In what follows, 11 crystals of two elements are compared by their volume per atom, longitudinal speed of sound and band gap, all calculated with r2SCAN+D4 in VASP 6.6.1.

\begin{tabular}{lrrrr}
\hline
crystal & structure & volume per atom (Å³) & longitudinal speed of sound (km/s) & band gap (eV) \\
\hline
BN & zinc blende & 5.86 & 16.3 & 4.98 \\
BeO & zinc blende & 6.81 & 12.1 & 7.79 \\
AlN & zinc blende & 10.33 & 11.0 & 3.94 \\
InP & zinc blende & 25.47 & 4.9 & 1.10 \\
BeTe & zinc blende & 22.42 & 4.8 & 2.35 \\
Cu2O & Pn-3m & 12.74 & 4.8 & 0.79 \\
ZnSe & zinc blende & 22.45 & 4.4 & 1.93 \\
LaSb & rock salt & 34.95 & 4.0 & 0.00 \\
MgTe & zinc blende & 33.34 & 3.9 & 3.15 \\
In2Au & antifluorite & 23.41 & 3.2 & 0.00 \\
CaTl & CsCl type & 28.52 & 3.0 & 0.00 \\
\hline
\end{tabular}

Of the crystals listed, BN has the highest longitudinal speed of sound, 16.3 km/s, and CaTl the lowest, 3.0 km/s. Where the longitudinal speed of sound is higher, the volume per atom is usually smaller. An exception appears with InP and ZnSe. Although InP has the higher longitudinal speed of sound (4.9 km/s against 4.4 km/s), its volume per atom of 25.47 Å³ is larger than the 22.45 Å³ of ZnSe.